We calculated the Fermi velocity and volume per atom for 15 crystals of two elements using MS2 in VASP, and the results are gathered in the table.

```
crystal               mean Fermi velocity (×10⁵ m/s)  volume per atom (Å³)
LaZn (CsCl type)                                 4.4                 25.42
PtTe2 (CdI2 type)                                5.8                 23.95
HfTa (Cmmm)                                      4.2                 19.15
MnPt3 (Cu3Au type)                               4.4                 14.51
TiCu (P4/nmm)                                    3.8                 13.95
MnSi (CsCl type)                                 3.9                 10.56
AgF (rock salt)                                  2.1                 14.81
HgO (rock salt)                                  3.2                 14.36
ZnPd (P4/mmm)                                   10.7                 13.73
Al2Pt (antifluorite)                            10.1                 17.06
BiSb (rock salt)                                 7.5                 30.92
CeMg (CsCl type)                                 0.9                 26.77
ZrHf (Cmmm)                                      3.7                 21.92
Al2Ni (antifluorite)                             9.2                 14.86
AlRe2 (I4/mmm)                                   4.9                 14.05
```

The volume per atom spans a range from 10.56 Å³ for MnSi up to 30.92 Å³ for BiSb, which mark the smallest and largest values in the set. There is no clear trend linking the Fermi velocity to the volume per atom in this set.